Calculations with MACE-MPA-0 in MACE 0.3.16 provide the lattice parameter c, mean nearest-neighbour distance and density of 18 crystals of the WC type, which are given in the table below. The column with the mean atomic mass requires no calculation, since it is determined by the formula alone.

| crystal | c (Å) | mean nearest-neighbour distance (Å) | density (g/cm³) | mean atomic mass (u) |
|---|---|---|---|---|
| CrC | 2.614 | 2.0288 | 6.500 | 32.00 |
| TiC | 2.733 | 2.2088 | 4.649 | 29.94 |
| GeC | 2.805 | 2.2757 | 6.005 | 42.32 |
| MoC | 2.854 | 2.1930 | 8.720 | 53.98 |
| WC | 2.874 | 2.1923 | 15.889 | 97.93 |
| MoGe | 3.752 | 2.5897 | 9.009 | 84.29 |
| BeAl | 3.886 | 2.4933 | 2.425 | 18.00 |
| InPd | 4.110 | 2.7879 | 9.694 | 110.62 |
| TaCo | 4.131 | 2.6443 | 13.613 | 119.94 |
| HfCr | 4.249 | 2.7765 | 10.847 | 115.24 |
| LiRh | 4.313 | 2.6530 | 6.815 | 54.92 |
| CuPt | 4.346 | 2.6837 | 15.338 | 129.31 |
| NiAu | 4.364 | 2.7150 | 14.346 | 127.83 |
| AlMo | 4.418 | 2.7543 | 6.570 | 61.47 |
| IrMo | 4.448 | 2.7398 | 16.170 | 144.09 |
| PtRu | 4.452 | 2.7360 | 16.804 | 148.07 |
| CuMo | 4.562 | 2.6670 | 9.425 | 79.75 |
| AgAu | 4.821 | 2.9325 | 14.100 | 152.42 |

The largest lattice parameter c is found for AgAu and the smallest for CrC. On the whole, the crystals with the larger lattice parameter c are also those with the larger mean nearest-neighbour distance. Not every pair follows this pattern. For CuMo the lattice parameter c is 4.562 Å and for InPd it is 4.110 Å, so CuMo has the larger lattice parameter c, yet the mean nearest-neighbour distance of CuMo, 2.6670 Å, is smaller than the 2.7879 Å of InPd.